### Results for films with (0001) faces: band gap and ionisation energy

Calculated with PBE+D3(BJ) in CP2K, the band gap and ionisation energy of 10 films with (0001) faces are collected in the table below. Relaxation of the structures had been done with PBEsol in advance.

```
crystal	crystal structure	film	band gap (eV)	ionisation energy (eV)
GeSn(0001)	R-3m	7.1 Å, H-capped	0.2	4.68
AlInTe3(0001)	R-3	19.5 Å	0.2	5.27
Ga3NO3(0001)	P6_3/m	7.8 Å	0.8	5.32
Si3N4(0001)	P6_3/m	7.3 Å	1.9	5.98
GaInO3(0001)	R-3	18.8 Å	1.7	6.27
Lu2O3(0001)	P-3m1	5.7 Å	3.4	6.48
Al2O3(0001)	R-3c	8.7 Å	4.9	6.78
In2S3(0001)	R-3c	11.7 Å	0.9	6.86
Ga2O3(0001)	R-3c	9.0 Å	2.9	7.00
SiO2(0001)	P3_221	9.1 Å	3.7	8.42
```

Of all entries, SiO2(0001) has the highest ionisation energy, at 8.42 eV, and GeSn(0001) the lowest, at 4.68 eV. As a rule, a larger band gap goes with a higher ionisation energy in this table, though not in every case. Si3N4(0001) and In2S3(0001) go against this tendency. The band gap of Si3N4(0001) is larger (1.9 eV against 0.9 eV), but its ionisation energy is lower (5.98 eV against 6.86 eV). Of the crystals in the table, 6 contain oxygen. Their mean ionisation energy is 6.71 eV, while the remaining ones average 5.70 eV.